Using VASP 6.6.1 with PBEsol, I obtained mean nearest-neighbour distance, net spin moment per atom and density for 6 crystals that contain arsenic. These are listed in the table.

| crystal | structure | mean nearest-neighbour distance (Å) | net moment per atom (μB) | density (g/cm³) |
|---|---|---|---|---|
| ErAs | rock salt | 2.86 | 1.4 | 8.602 |
| Fe2AsCl | R3m | 2.28 | 1.0 | 6.181 |
| Fe6Ni2As3P | Pm | 2.25 | 0.7 | 8.461 |
| Na2CdFeAs2 | P-4m2 | 2.77 | 0.6 | 4.883 |
| LiFeAs2O7 | C2 | 1.76 | 0.5 | 4.176 |
| CoNiAs2O6 | P4mm | 1.89 | 0.1 | 5.733 |

In most cases I see a larger net spin moment per atom go along with a larger mean nearest-neighbour distance. Na2CdFeAs2 and Fe2AsCl are an exception. Na2CdFeAs2 has the larger mean nearest-neighbour distance (2.77 Å against 2.28 Å). Yet its net spin moment per atom is smaller, at 0.6 μB against 1.0 μB.